Calculated values of maximum gap near the Fermi level, change in volume per atom and distance to the site's neighbours for gold-doped crystals

I ran PBE+D3(BJ) calculations in VASP for 6 gold-doped crystals, and the table gives the maximum gap near the Fermi level, change in volume per atom and distance to the site's neighbours that came out of them.

```
crystal	crystal structure	defect	max. gap near the Fermi level (eV)	change in volume (%)	mean distance to neighbours (Å)
CdPbTe2	R3m	Au-doped, cell of 28 atoms	0.4	-1.61	2.7072
ZnSn2O3	P2_1/m	Au-doped, cell of 24 atoms	0.4	-3.99	2.5658
NiO2	P-3m1	Au-doped, −0.5% biaxial strain in the (0001) plane, cell of 27 atoms	0.9	0.28	2.0048
MgAl2SiO6	P-3m1	Au-doped, cell of 40 atoms	1.1	1.95	2.2161
CdPbI4	P3m1	Au-doped, cell of 24 atoms	1.2	-0.18	3.0149
MgCl2	CdI2 type	Au-doped, cell of 27 atoms	2.7	2.07	2.6160
```

I find the largest change in volume per atom for Au-doped MgCl2, 2.07 %, and the smallest for Au-doped ZnSn2O3, −3.99 %. On the whole, the maximum gap near the Fermi level is larger where the change in volume per atom is larger, though not in every case. The tendency does not hold for Au-doped NiO2 and Au-doped CdPbI4. The change in volume per atom of Au-doped NiO2 is 0.28 % and that of Au-doped CdPbI4 is −0.18 %, but the maximum gap near the Fermi level of Au-doped NiO2, 0.9 eV, is smaller than the 1.2 eV of Au-doped CdPbI4.